The substitution energy and change in volume per atom of point defects in crystals that contain aluminium

The table below lists the substitution energy and change in volume per atom of 6 point defects in crystals that contain aluminium, all calculated with PBE in VASP 6.6.1.

```
crystal      crystal structure                                                                defect  substitution energy (eV)  change in volume (%)
AlGaInP3                  P3m1                                            Ge-doped, cell of 24 atoms                      0.97                  −1.2
Al8CoCuRu2              P4/mmm                                            Pd-doped, cell of 48 atoms                      0.37                   0.2
Al6Co2Ni3Ir             I4/mmm                                            Cu-doped, cell of 24 atoms                      0.87                   0.6
Ti4AlGeC2                P-6m2  Cd-doped, −1.2% biaxial strain in the (0001) plane, cell of 32 atoms                      0.89                   0.8
Al4GaInN6                 P3m1                                            Ge-doped, cell of 36 atoms                      3.93                   1.2
Al3InN4                  Pm-3m                                            Pb-doped, cell of 32 atoms                      4.35                   3.0
```

- Looking down the column, Pb-doped Al3InN4 has the largest change in volume per atom in the table (3.0 %), while Ge-doped AlGaInP3 has the smallest (−1.2 %).
- As a general pattern, the change in volume per atom tends to be larger where the substitution energy is higher. Some crystals may not follow it.
- Exceptions do occur, such as Ge-doped AlGaInP3 compared with Cu-doped Al6Co2Ni3Ir. With 0.97 eV against 0.87 eV, Ge-doped AlGaInP3 has the higher substitution energy, but its change in volume per atom (−1.2 %) is smaller than that of Cu-doped Al6Co2Ni3Ir (0.6 %).

Keep in mind that the defects are neutral and that their energies are given for exchange of atoms with the pure elements.